This memo covers 10 crystals that contain sodium. For each one the table gives density, formation energy and maximum zone-centre phonon frequency without LO shift, as calculated with PET-MAD-S 1.6+D3(BJ) in UPET.

| crystal | structure | density (g/cm³) | formation energy (eV/atom) | max. phonon at Γ, no LO shift (cm⁻¹) |
|---|---|---|---|---|
| NaAuSe | P4/nmm | 7.209 | -0.406 | 217 |
| CsNa2CuSe2 | P4mm | 3.688 | -0.702 | 263 |
| CsNa2CuS2 | P4mm | 3.102 | -0.758 | 377 |
| Na2TaNbS6 | Fm-3m | 3.833 | -1.085 | 494 |
| Na3LiS4 | P-3m1 | 2.135 | -1.098 | 440 |
| K5NaS3 | P-62m | 1.874 | -1.182 | 294 |
| Na4SrSe2F2 | P4/mmm | 2.665 | -1.986 | 288 |
| NaPF4 | R-3m | 3.059 | -2.147 | 448 |
| Na2CdCl2F2 | P4/mmm | 2.724 | -2.149 | 528 |
| NaLiSb2F12 | R-3m | 3.229 | -2.725 | 709 |

Sorting by formation energy mostly sorts by maximum zone-centre phonon frequency without LO shift in reverse: crystals with a higher formation energy generally show a lower maximum zone-centre phonon frequency without LO shift. The trend breaks for Na2TaNbS6 and Na4SrSe2F2. With -1.085 eV/atom against -1.986 eV/atom, the formation energy of Na2TaNbS6 is higher, while its maximum zone-centre phonon frequency without LO shift of 494 cm⁻¹ is higher than the 288 cm⁻¹ of Na4SrSe2F2. Averaged over the 3 crystals that contain selenium, the maximum zone-centre phonon frequency without LO shift is 256 cm⁻¹. The others average 470 cm⁻¹.